# Elastic constant C12, Young's modulus, maximum zone-centre phonon frequency without LO shift and volume per atom of crystals of four elements

This table gives elastic constant C12, Young's modulus, maximum zone-centre phonon frequency without LO shift and volume per atom for 11 crystals of four elements. The values are not measured. They were calculated with PET-OMat-S, using UPET 0.3.1.

```
crystal               C12 (GPa)  Young's modulus (GPa)  max. phonon at Γ, no LO shift (cm⁻¹)  volume per atom (Å³)
GaCu2BiSe4 (I-4)          47.23                     27                                 210.0                 25.44
In6SbAs4P (P3m1)          30.67                     61                                 289.6                 30.21
BaCaLi2Bi2 (P-3m1)        11.97                     55                                 329.2                 29.87
Ti2TaAl11Ni2 (P4mm)       78.28                    167                                 362.8                 15.03
TiAlCoRh (P4mm)          134.66                    180                                 368.4                 13.46
CeAl3NiPd (P6_3/mmc)      55.44                    160                                 441.6                 17.27
Cr2InBiO6 (R3)           134.30                    166                                 606.3                 12.50
HfNbAlC (P-3m1)           68.21                    245                                 617.2                 15.75
ZrNb4C2N3 (P-6m2)        163.58                    341                                 617.9                 11.69
Ti6AlGaC2 (P4/mmm)        76.65                    229                                 701.5                 14.51
Mn2CdSnO6 (P-3m1)        110.53                    121                                 728.6                 12.49
```

Mn2CdSnO6 has the highest maximum zone-centre phonon frequency without LO shift, 728.6 cm⁻¹. GaCu2BiSe4 has the lowest, 210.0 cm⁻¹. As a rule of thumb for this table, the higher the maximum zone-centre phonon frequency without LO shift, the smaller the volume per atom. Not every pair of crystals follows it. The tendency does not hold for HfNbAlC and TiAlCoRh. For HfNbAlC, the maximum zone-centre phonon frequency without LO shift is 617.2 cm⁻¹ and the volume per atom is 15.75 Å³. For TiAlCoRh, they are 368.4 cm⁻¹ and 13.46 Å³. So HfNbAlC has the higher maximum zone-centre phonon frequency without LO shift but the larger volume per atom. The 3 crystals that contain carbon have a mean maximum zone-centre phonon frequency without LO shift of 645.5 cm⁻¹. The mean for the other crystals is 417.1 cm⁻¹.